**Crystals of space group P3m1 that contain selenium: lattice parameter a and formation energy**

Using MS2 as implemented in GPAW, we obtain the lattice parameter a and formation energy of 8 crystals of space group P3m1 that contain selenium, shown in the table.

| crystal | a (Å) | formation energy (eV/atom) |
|---|---|---|
| Sn3TeSeS | 4.24 | -0.3421 |
| Pb3TeSeS | 4.36 | -0.4573 |
| Cd2TeSe | 4.45 | -0.4720 |
| Cd2HgSeS2 | 4.22 | -0.4837 |
| MgCd2SeS2 | 4.17 | -0.9009 |
| MgCdSe2 | 4.27 | -0.9703 |
| MgZnSe2 | 4.10 | -0.9927 |
| MgBeSe2 | 3.89 | -1.0355 |

The formation energy and the lattice parameter a follow a common tendency, with a higher formation energy generally going with a larger lattice parameter a. The tendency does not hold for Sn3TeSeS and Cd2TeSe. With a formation energy of -0.3421 eV/atom, Sn3TeSeS exceeds Cd2TeSe (-0.4720 eV/atom) in this respect, but its lattice parameter a of 4.24 Å is smaller than that of Cd2TeSe, which is 4.45 Å. Averaged over the 4 crystals that contain magnesium, the formation energy is -0.9748 eV/atom, compared with -0.4388 eV/atom for the rest.